Calculated values: minimum direct gap, refractive index and lattice parameter a of crystals of space group P4mm

For 16 crystals of space group P4mm, the table gives the minimum direct gap, refractive index and lattice parameter a as calculated with PBE+D3(BJ) in VASP.

| crystal | minimum direct gap (eV) | long-wavelength refractive index | a (Å) |
|---|---|---|---|
| SrSnO2 | 1.24 | 2.806 | 4.1959 |
| Ag2ICl | 1.34 | 2.403 | 4.6721 |
| LiSbO2 | 1.56 | 2.391 | 3.7965 |
| LiAsO2 | 1.56 | 2.635 | 3.6405 |
| TlSbO2 | 1.63 | 2.723 | 3.8007 |
| Sb2IBrO2 | 1.64 | 2.875 | 3.8460 |
| LiBiO2 | 1.67 | 2.573 | 3.9394 |
| CaSnO2 | 1.75 | 2.393 | 3.9816 |
| ZnPb3O4 | 1.77 | 2.517 | 4.0180 |
| Bi2IBrO2 | 2.01 | 2.702 | 3.9668 |
| MgGeO3 | 2.41 | 1.930 | 3.4932 |
| AlBiO3 | 2.48 | 2.406 | 3.6402 |
| LuScI2O2 | 2.81 | 2.342 | 3.7681 |
| LuScBr2O2 | 3.82 | 2.136 | 3.6687 |
| LuScCl2O2 | 4.24 | 2.090 | 3.6391 |
| Li2ICl | 4.74 | 1.868 | 4.6114 |

The refractive index ranges from 1.868 for Li2ICl to 2.875 for Sb2IBrO2. Where the minimum direct gap is larger, the refractive index is mostly lower. Against this tendency, Bi2IBrO2 has a larger minimum direct gap than LiSbO2 (2.01 eV and 1.56 eV) and still a higher refractive index (2.702 and 2.391). For LuScCl2O2 2.090, LuScBr2O2 2.136, LuScI2O2 2.342, where only one element changes down a group, each step increases the refractive index. Crystals that contain chlorine (3 in the table) average 2.120 in refractive index, the others 2.495.